### Computed mean nearest-neighbour distances of selected crystals that contain molybdenum

Using Quantum ESPRESSO 7.5 at the revPBE level, we calculated the mean nearest-neighbour distances of 6 crystals that contain molybdenum. The values are listed below. No calculation was needed for the mean atomic mass, which is obtained from the formula.

| crystal | mean nearest-neighbour distance (Å) | mean atomic mass (u) |
|---|---|---|
| TaMo (CsCl type) | 2.8047 | 138.4 |
| WMo2 (I4/mmm) | 2.7492 | 125.2 |
| Co2Ru4WMo (P-6m2) | 2.6288 | 100.2 |
| TiCu2Mo (Pmmm) | 2.6247 | 67.7 |
| Nb3AlPtMo3 (R3) | 2.6038 | 98.6 |
| MoAs (I4_1md) | 2.5713 | 85.4 |

The mean nearest-neighbour distance ranges from 2.5713 Å for MoAs to 2.8047 Å for TaMo. On the whole, the mean nearest-neighbour distance is larger where the mean atomic mass is higher. Nb3AlPtMo3 and TiCu2Mo go against this tendency. The mean atomic mass is higher for Nb3AlPtMo3 (98.6 u) than for TiCu2Mo (67.7 u), whereas the mean nearest-neighbour distance of Nb3AlPtMo3, 2.6038 Å, is smaller than that of TiCu2Mo, 2.6247 Å.